Using PET-MAD-S 1.6 in UPET, we obtain the mean nearest-neighbour distance and surface energy of 13 films that contain strontium. The table below lists the results.

```
crystal           crystal structure    film  mean nearest-neighbour distance (Å)  surface energy (J/m²)
SrLaBi(100)                  I4/mmm   4.9 Å                               3.3351                  0.671
Sr2MgSb2(110)                Cmc2_1   9.2 Å                               2.9554                  0.848
SrCd2Sb2(11-20)               P-3m1   7.1 Å                               2.9442                  0.580
Sr2IBrCl2(11-20)                R3m   7.2 Å                               2.9282                  0.337
SrAl4(100)                   I4/mmm   6.6 Å                               2.7953                  0.903
Sr2LaTaAs4(100)                C2/m   7.1 Å                               2.7775                  1.316
SrPtSi(001)                   P2_13  13.1 Å                               2.5812                  1.153
SrSi2(11-20)                   R-3m   5.8 Å                               2.5527                  0.869
SrF2(111)                  fluorite   6.7 Å                               2.4696                  0.449
BaSrF4(100)                  P4/nmm   4.2 Å                               2.4426                  0.529
Sr2NF(11-20)                   R-3m   3.8 Å                               2.3446                  0.803
Sr2CuO3(001)                   Immm  12.5 Å                               2.1321                  0.647
SrGeF6(110)                   Fm-3m   8.9 Å                               1.8685                  0.623
```

Sr2LaTaAs4(100) has the highest surface energy in the table, 1.316 J/m², and Sr2IBrCl2(11-20) has the lowest, 0.337 J/m². Comparing the surface energy with the mean nearest-neighbour distance, we see no consistent pattern in this table.